This table covers 10 films with (010) faces. For each crystal it gives the electron affinity, band gap and ionisation energy. The values come from calculations with revPBE, run in SIESTA 5.4.2. The geometries come from an earlier relaxation with PBE, a separate method.

```
crystal,crystal structure,film,electron affinity (eV),band gap (eV),ionisation energy (eV)
Na2MnCl4(010),Pbam,12.0 Å,3.2,2.386,5.571
Ta2O5(010),Pmmn,19.7 Å,4.3,1.001,5.313
Ga3AsP2(010),Imm2,11.8 Å,3.9,1.088,4.977
Ti2SiTe6(010),C2/m,3.6 Å,4.4,0.476,4.907
Mg2CdO3(010),Immm,4.5 Å,3.0,1.801,4.781
BaAu2PbO4(010),C2/m,7.6 Å,4.2,0.224,4.388
HfO2(010),P2_1/c,7.8 Å,1.2,2.253,3.425
BaAl2Si2(010),Pnma,8.5 Å,2.8,0.470,3.260
YSc2N3(010),Immm,4.7 Å,2.1,0.548,2.694
Cs2CuAgO2(010),C2/m,5.9 Å,0.3,1.406,1.730
```

The ionisation energy ranges from 1.730 eV for Cs2CuAgO2(010) to 5.571 eV for Na2MnCl4(010). The table shows a tendency. The electron affinity mostly grows with the ionisation energy. Na2MnCl4(010) and Ti2SiTe6(010) form an exception. Na2MnCl4(010) has the higher ionisation energy of the two, with 5.571 eV against 4.907 eV. Its electron affinity, however, is smaller, with 3.2 eV against 4.4 eV.